### Table of maximum shift of a host atom and outward shift of the neighbours for cadmium vacancies in crystals that contain sulfur

Here are 15 cadmium vacancies in crystals that contain sulfur with their maximum shift of a host atom and outward shift of the neighbours. The values were calculated with Stillinger-Weber, using LAMMPS.

```
crystal     crystal structure                                               defect  max. shift of a host atom (Å)  mean outward shift of neighbours (Å)
Cd6Te3Se2S               P3m1           Cd vacancy (site 2 of 6), cell of 35 atoms                          0.084                                   0.1
Cd4Te2SeS                 R3m  Cd vacancy (next to 1 S and 3 Se), cell of 31 atoms                          0.055                                   0.1
Cd3HgSeS3                P3m1           Cd vacancy (site 1 of 3), cell of 31 atoms                          0.019                                   0.0
Cd4Hg2Se5S                 Cm           Cd vacancy (site 3 of 4), cell of 35 atoms                          0.068                                   0.0
Cd4Hg2SeS5               P3m1           Cd vacancy (site 4 of 4), cell of 35 atoms                          0.018                                   0.0
ZnCd5Se3S3               P3m1           Cd vacancy (site 1 of 5), cell of 35 atoms                          0.021                                   0.0
ZnCd3S4                  P3m1           Cd vacancy (site 1 of 3), cell of 31 atoms                          0.106                                   0.0
Zn2Cd2SeS3               P3m1           Cd vacancy (site 1 of 2), cell of 31 atoms                          0.050                                   0.0
ZnCd5Se2S4                 Cm           Cd vacancy (site 2 of 5), cell of 23 atoms                          0.361                                  -0.1
Cd6SeS5                    Cm           Cd vacancy (site 4 of 6), cell of 23 atoms                          0.352                                  -0.1
ZnCdSeS                  P3m1           Cd vacancy (site 1 of 3), cell of 35 atoms                          0.408                                  -0.3
Zn2Cd2HgS5                R3m           Cd vacancy (site 2 of 2), cell of 29 atoms                          0.440                                  -0.3
Cd5SeS4                   R3m           Cd vacancy (site 5 of 5), cell of 29 atoms                          0.441                                  -0.3
CdZnS2                   P3m1           Cd vacancy (site 3 of 3), cell of 35 atoms                          0.528                                  -0.5
Cd6Se5S                  P3m1           Cd vacancy (site 6 of 6), cell of 35 atoms                          0.534                                  -0.5
```

There is a tendency for a larger maximum shift of a host atom to go with a smaller outward shift of the neighbours. It is a tendency, not a strict rule. An example that does not fit is the Cd vacancy in Cd6Te3Se2S, whose maximum shift of a host atom of 0.084 Å is larger than the 0.019 Å of the Cd vacancy in Cd3HgSeS3, while its outward shift of the neighbours, at 0.1 Å, is larger than the 0.0 Å of the Cd vacancy in Cd3HgSeS3.